### Crystals of space group Pmm2 that contain sulfur compared by formation energy and lattice parameter a

The following table gathers the formation energy and lattice parameter a of 11 crystals of space group Pmm2 that contain sulfur. All values come from calculations with PBE+D3(BJ), carried out in GPAW.

```
crystal     formation energy (eV/atom)  a (Å)
NbReWMoS8                      −0.9178   3.20
Re3SnSe4S4                     −0.2685   3.16
Ta3NbS8                        −1.1932   3.30
VWMo2S8                        −0.9947   3.15
W3MoS8                         −0.9792   3.15
HfW2SnS8                       −0.7596   3.31
TaNbW2S8                       −1.0610   3.23
HfVW2S8                        −1.0189   3.22
Ti2WMoS8                       −1.0716   3.20
NbMoSn2S8                      −0.5402   3.41
TaW2MoS8                       −1.0269   3.19
```

The 3 crystals that contain tin have a mean lattice parameter a of 3.29 Å, while the remaining ones average 3.21 Å. The lattice parameter a does not appear to follow the formation energy in any clear way across this table. Whether all of these crystals can be made is not something calculations of this kind reveal, and some exist only on paper.